This data set lists the defect formation energy and maximum shift of a host atom of 13 point defects in crystals that contain nitrogen, all calculated with PET-MAD-S 1.6 in UPET.

| crystal | crystal structure | defect | defect formation energy (eV) | max. shift of a host atom (Å) |
|---|---|---|---|---|
| TaW2N3 | P-6m2 | Ta-on-W antisite, cell of 24 atoms | −2.42 | 0.01 |
| Zr2CN | P4/mmm | N vacancy (site 2 of 2), cell of 47 atoms | 3.33 | 0.07 |
| TiMoN | P31m | N vacancy (site 2 of 2), cell of 26 atoms | 3.77 | 0.07 |
| Hf4AlN3 | P6_3/mmc | Hf vacancy (6-fold site), cell of 47 atoms | 1.88 | 0.10 |
| ScTi3N4 | Pm-3m | Ti vacancy, cell of 31 atoms | 3.89 | 0.11 |
| Zr3N2 | R-3c | N interstitial, cell of 31 atoms | −3.26 | 0.12 |
| Al2Ga2AsN3 | P3m1 | Al-on-As antisite, cell of 32 atoms | 0.55 | 0.18 |
| Al2Ga2PN3 | P3m1 | Ga vacancy (4-fold site), cell of 31 atoms | 6.05 | 0.22 |
| Ga2PN | R3m | P vacancy, cell of 27 atoms | 1.07 | 0.41 |
| GaInAsN | R3m | N vacancy, −1% biaxial strain in the (0001) plane, cell of 27 atoms | 1.42 | 0.44 |
| B2PN | R3m | H interstitial, cell of 29 atoms | 0.79 | 0.62 |
| TiN | rock salt | N interstitial, cell of 55 atoms | 8.20 | 0.66 |
| GaN | wurtzite | H interstitial, +1% biaxial strain in the (0001) plane, cell of 37 atoms | 1.20 | 0.72 |

Comparing the defect formation energy with the maximum shift of a host atom across the table, no clear pattern appears. Of all crystals in the table, the N interstitial in TiN has the highest defect formation energy (8.20 eV) and the N interstitial in Zr3N2 the lowest (−3.26 eV). For all defects, the charge is zero and the energy is based on exchanging atoms with the pure elements.